# Density of states near the Fermi level and mean nearest-neighbour distance for a set of crystals that contain germanium

For 9 crystals that contain germanium, we calculated the density of states near the Fermi level and mean nearest-neighbour distance with PBE as implemented in VASP 6.6.1.

```
crystal            DOS within 0.2 eV of the Fermi level (states/eV per atom)  mean nearest-neighbour distance (Å)
ZrNbGeO6 (P3m1)                                                         0.31                               2.0375
La2InAu2Ge (P3m1)                                                       0.66                               2.8951
Si4Ge3C (P-43m)                                                         0.06                               2.1641
Ga3Ge (C2/m)                                                            0.41                               2.7229
Ta2WGe6 (C222)                                                          0.30                               2.6613
NaLaAl2Ge2 (Pmm2)                                                       0.37                               2.7363
Ni2Pd4Ge3 (Amm2)                                                        0.34                               2.4994
PdPt3Si3Ge (Pm)                                                         0.27                               2.4553
HfCoSi2Ge2 (R3m)                                                        0.29                               2.4066
```

Of all crystals listed, La2InAu2Ge has the highest density of states near the Fermi level (0.66 states/eV per atom), while Si4Ge3C has the lowest density of states near the Fermi level (0.06 states/eV per atom). On the whole, the mean nearest-neighbour distance and the density of states near the Fermi level rise together, with a larger mean nearest-neighbour distance mostly matching a higher density of states near the Fermi level. PdPt3Si3Ge and ZrNbGeO6 run against this tendency. PdPt3Si3Ge has the larger mean nearest-neighbour distance of the two (2.4553 Å against 2.0375 Å), yet its density of states near the Fermi level is lower (0.27 states/eV per atom against 0.31 states/eV per atom).